Table of volume per atom, minimum direct gap and density for crystals that contain hafnium

The following volume per atom, minimum direct gap and density of 10 crystals that contain hafnium were calculated with GPAW 26.7.0 at the r2SCAN level.

```
crystal     structure  volume per atom (Å³)  minimum direct gap (eV)  density (g/cm³)
Hf2Sn2SeS7         Cm                  23.9                      0.6             5.20
HfTi2SiO8        Immm                  10.3                      2.3             5.77
HfTiO4          I-4m2                  12.8                      2.9             6.30
ZrHfSe4         P-4m2                  23.9                      0.7             6.78
CaHf2SnO6        Amm2                  14.1                      3.7             7.22
Hf2WMoO10          Pm                  12.9                      1.4             7.31
Ba3HfSn2O9     P4/mmm                  14.3                      2.6             7.53
BaSrHf2O6       Fm-3m                  14.3                      4.2             7.85
BaZrHfPbO6        I-4                  14.4                      3.9             8.20
ZrHfO4           R-3m                  10.9                      4.2             8.51
```

CaHf2SnO6 and Hf2WMoO10 have nearly the same density (7.22 g/cm³ and 7.31 g/cm³) but clearly different minimum direct gaps (3.7 eV and 1.4 eV). Crystals with a higher density mostly have a larger minimum direct gap as well, though not without exception. The tendency does not hold for Hf2WMoO10 and HfTiO4. With a higher density (7.31 g/cm³ against 6.30 g/cm³), Hf2WMoO10 still has a smaller minimum direct gap (1.4 eV against 2.9 eV). The 3 crystals that contain barium have a mean minimum direct gap of 3.6 eV, the others one of 2.3 eV.